For 6 point defects in crystals that contain lead, the following table gives the maximum shift of a host atom, defect formation energy, density of states near the Fermi level and outward shift of the neighbours. All values were calculated with PBEsol, using the unnamed plane-wave code.

```
crystal	crystal structure	defect	max. shift of a host atom (Å)	defect formation energy (eV)	DOS within 0.4 eV of the Fermi level (states/eV per atom)	mean outward shift of neighbours (Å)
Si5Ge5Pb2	P3m1	Ge vacancy (site 5 of 5), cell of 35 atoms	0.4	2.200	0.2	-0.396
Na4AuPd3Pb4	C222	Pd-on-Na antisite, cell of 24 atoms	0.7	0.734	0.4	-0.067
ZrHf2MoPb2	Immm	Zr-on-Pb antisite, cell of 36 atoms	0.2	1.512	0.7	0.005
Ca3La3Pb2	R-3m	Pb vacancy (site 2 of 2), cell of 31 atoms	0.1	3.258	1.0	0.072
Ba2CaNb4PbO12	I4/mmm	Nb vacancy, cell of 39 atoms	0.6	1.519	0.2	0.131
ZnPdRuPb	P4mm	Pb-on-Ru antisite, cell of 32 atoms	0.2	1.312	0.5	0.152
```

Crystals with a larger maximum shift of a host atom mostly have a lower density of states near the Fermi level. The tendency has exceptions. One is the Pd-on-Na antisite in Na4AuPd3Pb4, which has a larger maximum shift of a host atom than the Ge vacancy in Si5Ge5Pb2 (0.7 Å against 0.4 Å) but a density of states near the Fermi level of 0.4 states/eV per atom, higher than the 0.2 states/eV per atom of the Ge vacancy in Si5Ge5Pb2. Of all the crystals listed, the Pd-on-Na antisite in Na4AuPd3Pb4 has the largest maximum shift of a host atom (0.7 Å) and the Pb vacancy in Ca3La3Pb2 the smallest (0.1 Å).

Each defect is taken to be neutral, and its energy is calculated for atoms exchanged with the pure elements.